For 14 bismuth vacancies, we calculated the defect formation energy and maximum shift of a host atom with SevenNet-0 in SevenNet 0.13.0, and the results are listed in the table.

```
crystal,crystal structure,defect,defect formation energy (eV),max. shift of a host atom (Å)
InBiH6,P4/mmm,"Bi vacancy, cell of 31 atoms",-0.423,0.49
Sc2InBiN4,P4/mmm,"Bi vacancy, cell of 31 atoms",-1.699,0.09
InBi2SbTe6,–,"Bi vacancy (site 2 of 2), sheet, cell of 19 atoms",1.449,2.00
Sc2AlBiO6,R3,"Bi vacancy, cell of 39 atoms",3.235,0.31
Li2NbBiO6,R3,"Bi vacancy, cell of 39 atoms",4.926,0.93
BaBiO3,C2/m,"Bi vacancy (site 1 of 2), cell of 29 atoms",4.032,0.32
Bi2Sb2Te5Se,Cm,"Bi vacancy (next to 2 Se and 4 Te), cell of 29 atoms",1.294,0.41
CuBiSeO,P4/nmm,"Bi vacancy, cell of 31 atoms",0.739,0.19
Rb3Bi,P6_3/mmc,"Bi vacancy, cell of 23 atoms",-0.431,0.50
Li5Bi,R32,"Bi vacancy, cell of 23 atoms",2.941,0.29
Bi2SeO2,I4/mmm,"Bi vacancy, cell of 24 atoms",3.383,0.19
CaMg2Bi2,P-3m1,"Bi vacancy, cell of 29 atoms",1.984,0.36
GeBi2Te4,–,"Bi vacancy (site 2 of 2), sheet, cell of 27 atoms",1.051,0.15
Rh2Bi,antifluorite,"Bi vacancy, cell of 23 atoms",2.220,1.06
```

The maximum shift of a host atom runs from 0.09 Å for the Bi vacancy in Sc2InBiN4 up to 2.00 Å for the Bi vacancy in InBi2SbTe6. Sorting the table by defect formation energy does not put the maximum shift of a host atom in any recognisable order. For the defects, two conventions apply: they are neutral, and their energies are for exchange of atoms with the pure elements.